This table gives the surface energy and band gap of 17 films that contain indium as calculated with r2SCAN in VASP 6.6.1.

| crystal | crystal structure | film | surface energy (J/m²) | band gap (eV) |
|---|---|---|---|---|
| In2AsP(11-20) | R-3m | 3.9 Å | 0.482 | 0.00 |
| Hf2InPt2Sb(110) | I-42d | 8.9 Å | 1.859 | 0.00 |
| YScInN3(010) | Imm2 | 9.4 Å | 1.062 | 1.66 |
| ScInN2(11-20) | P3m1 | 8.9 Å | 1.625 | 1.54 |
| Sc2AlIn2N5(100) | C2/m | 13.7 Å | 2.772 | 0.00 |
| Al2In2BP5(010) | Cm | 3.8 Å | 0.594 | 2.12 |
| In3As2N(100) | I-4m2 | 4.1 Å | 0.488 | 0.50 |
| AlInAs2(11-20) | R3m | 8.4 Å | 0.650 | 1.55 |
| In3SbAsP(100) | Imm2 | 10.9 Å | 0.536 | 0.78 |
| InAg2Au(11-20) | P3m1 | 6.0 Å | 0.630 | 0.00 |
| InPd2(100) | Pnma | 5.6 Å | 1.291 | 0.00 |
| Al2InSb3(100) | I-4m2 | 4.4 Å | 0.477 | 1.50 |
| CaIn2(11-20) | P6_3/mmc | 9.7 Å | 0.885 | 0.00 |
| Ga2InAs2P(100) | Imm2 | 6.1 Å | 0.752 | 0.71 |
| ScInO3(11-20) | P3m1 | 10.1 Å | 1.608 | 2.21 |
| Ga2InSbAs2(100) | Imm2 | 8.4 Å | 0.519 | 1.16 |
| InNi3(0001) | P6_3/mmc | 8.3 Å | 1.592 | 0.00 |

Sorting by band gap does not put the surface energy values into any recognisable order. If only the 4 crystals that contain scandium are taken, the mean surface energy is 1.767 J/m². For the crystals that remain it is 0.827 J/m². Although ScInN2(11-20) (1.54 eV) and AlInAs2(11-20) (1.55 eV) hardly differ in band gap, the surface energy is 1.625 J/m² for the first and 0.650 J/m² for the second.